The table below lists the ionisation energy, electron affinity and minimum direct gap of 11 single layers that contain sulfur, all calculated with PBE in GPAW. For the structures, we used geometries relaxed with PBEsol.

| crystal | ionisation energy (eV) | electron affinity (eV) | minimum direct gap (eV) |
|---|---|---|---|
| Al6Se5S | 5.921 | 3.86 | 2.07 |
| GaInS2 | 6.211 | 4.08 | 2.21 |
| Sc2Sb2Te3S3 | 5.012 | 4.12 | 1.21 |
| InS | 6.264 | 4.28 | 2.05 |
| TaHgSeS2 | 6.051 | 4.41 | 1.69 |
| NbHgSeS2 | 5.970 | 4.59 | 1.38 |
| HfS3 | 5.885 | 4.82 | 1.14 |
| Hf4Se3S5 | 5.826 | 5.10 | 0.78 |
| Sn4TeSe4S3 | 5.925 | 5.21 | 0.75 |
| Zr3HfSe6S2 | 5.540 | 5.23 | 0.31 |
| Zr4Se7S | 6.370 | 5.50 | 0.98 |

GaInS2 has the largest minimum direct gap in the table, at 2.21 eV, while Zr3HfSe6S2 has the smallest minimum direct gap, at 0.31 eV. Crystals with a larger electron affinity mostly show a smaller minimum direct gap, with some exceptions. Comparing TaHgSeS2 and Sc2Sb2Te3S3 shows an exception. The electron affinity is larger for TaHgSeS2 (4.41 eV) than for Sc2Sb2Te3S3 (4.12 eV). The minimum direct gap, however, is larger for TaHgSeS2 (1.69 eV) than for Sc2Sb2Te3S3 (1.21 eV). Likewise, Zr4Se7S and Sn4TeSe4S3 do not follow the trend. The electron affinity of Zr4Se7S is larger, at 5.50 eV against 5.21 eV for Sn4TeSe4S3, yet the minimum direct gap of Zr4Se7S, 0.98 eV, is larger than that of Sn4TeSe4S3, 0.75 eV. The 3 crystals that contain hafnium have a mean minimum direct gap of 0.74 eV, compared with 1.54 eV for the rest.